Substitution energy and change in volume per atom for a set of lead-doped crystals that contain indium

For each of 11 lead-doped crystals that contain indium, the table lists the substitution energy and change in volume per atom. These are computed values, obtained with PBEsol as implemented in the unnamed plane-wave code.

```
crystal     crystal structure                                                                defect  substitution energy (eV)  change in volume (%)
Sc2AlInO6                  R3                                            Pb-doped, cell of 40 atoms                       6.5                 4.245
In2Si2O7                 C2/m                                            Pb-doped, cell of 33 atoms                       2.2                 1.903
ScInSi2O7                  C2                                            Pb-doped, cell of 44 atoms                       2.2                 1.384
Y3InN4                 I4/mmm                                            Pb-doped, cell of 32 atoms                       1.3                 1.387
In7As6P                    R3                                            Pb-doped, cell of 28 atoms                       1.2                 1.639
Mg2InAgTe4              I-42m                                            Pb-doped, cell of 40 atoms                       1.0                 1.041
AlGaIn2Sb4               P3m1  Pb-doped, −2.4% biaxial strain in the (0001) plane, cell of 32 atoms                       1.0                 0.828
In3Sb2P                  P3m1                                            Pb-doped, cell of 24 atoms                       0.9                 1.618
Th3In5                   Cmcm                                            Pb-doped, cell of 32 atoms                       0.2                 0.318
Sc3InN                  Pm-3m                                            Pb-doped, cell of 35 atoms                       0.2                 0.126
In                     I4/mmm                                            Pb-doped, cell of 27 atoms                       0.0                 0.482
```

- The change in volume per atom ranges from 0.126 % for Pb-doped Sc3InN to 4.245 % for Pb-doped Sc2AlInO6.
- There is a tendency for the change in volume per atom to be larger when the substitution energy is higher.
- Compare Pb-doped ScInSi2O7 with Pb-doped In7As6P. The substitution energy of Pb-doped ScInSi2O7 is higher (2.2 eV against 1.2 eV), while its change in volume per atom is smaller (1.384 % against 1.639 %), contrary to the tendency.
- If we separate the 3 crystals that contain oxygen from the rest, their mean change in volume per atom is 2.511 %, against 0.930 % for the rest.